### Density and volume per atom for crystals that contain aluminium

The unnamed code was used with PBE to calculate the density and volume per atom of the 13 crystals that contain aluminium tabulated below. Please note that the mean atomic mass is fixed by the formula alone and is not one of the calculated quantities.

| crystal | structure | mean atomic mass (u) | density (g/cm³) | volume per atom (Å³) |
|---|---|---|---|---|
| AlH | R-3m | 13.99 | 2.45 | 9.5 |
| Al3H2 | I4/mmm | 16.59 | 2.44 | 11.3 |
| Al2O3 | Immm | 20.39 | 3.68 | 9.2 |
| ScAl3N4 | P1 | 22.74 | 3.27 | 11.6 |
| Al2ClF | Cmmm | 27.10 | 2.42 | 18.6 |
| Al3Cl | R-3m | 29.10 | 2.37 | 20.4 |
| Al2P3 | P4/mbm | 29.38 | 3.13 | 15.6 |
| V2AlC | P6/mmm | 35.22 | 4.47 | 13.1 |
| TiAl | zinc blende | 37.42 | 2.27 | 27.4 |
| AlNi | P1 | 42.84 | 5.64 | 12.6 |
| AlSn | Fd-3m | 72.85 | 5.23 | 23.1 |
| Al2Pt | P6_3/mmc | 83.01 | 7.15 | 19.3 |
| Al2Pt | P4mm | 83.01 | 8.22 | 16.8 |

- There is a broad tendency for a larger volume per atom to go with a higher mean atomic mass.
- The trend does not hold for Al2ClF and AlNi. Although Al2ClF has the larger volume per atom of the two (18.6 Å³ versus 12.6 Å³), its mean atomic mass of 27.10 u is lower than that of AlNi (42.84 u).
- The values of volume per atom span from 9.2 Å³ (Al2O3) up to 27.4 Å³ (TiAl).